The table below lists the Young's modulus, bulk modulus, minimum direct gap and mean nearest-neighbour distance of 12 crystals of three elements, calculated with PBE+D3(BJ) in VASP.

```
crystal,structure,Young's modulus (GPa),bulk modulus (GPa),minimum direct gap (eV),mean nearest-neighbour distance (Å)
GaInSe3,R3m,45.6,36.4,0.412,2.516
Mg2PBr,R3m,30.2,32.0,0.457,2.482
GaAlSb2,P-4m2,75.5,52.9,0.543,2.660
Pt2SnS6,P-31m,59.0,41.2,0.996,2.415
AgAsBr4,C2/m,20.6,16.8,1.127,2.696
WMoO4,P-6m2,148.9,106.5,1.287,2.044
Hf3SeS5,R3,67.8,39.0,1.447,2.548
ZnHgI4,P-4m2,16.7,14.8,1.542,2.737
InAgCl4,C2/m,21.8,18.8,1.865,2.563
TiCdCl6,C2,15.7,13.4,1.926,2.391
CdHgCl4,C2/m,20.3,21.0,2.548,2.666
BeBrCl,Ima2,17.4,10.8,5.835,2.080
```

The highest bulk modulus in the table belongs to WMoO4 (106.5 GPa), the lowest to BeBrCl (10.8 GPa). Crystals with a higher Young's modulus mostly have a higher bulk modulus as well. CdHgCl4 and AgAsBr4 break the rule: AgAsBr4 has a higher Young's modulus (20.6 GPa against 20.3 GPa) and still a lower bulk modulus (16.8 GPa against 21.0 GPa). Mean bulk modulus: 16.0 GPa for the 4 crystals that contain chlorine, 42.5 GPa for all others.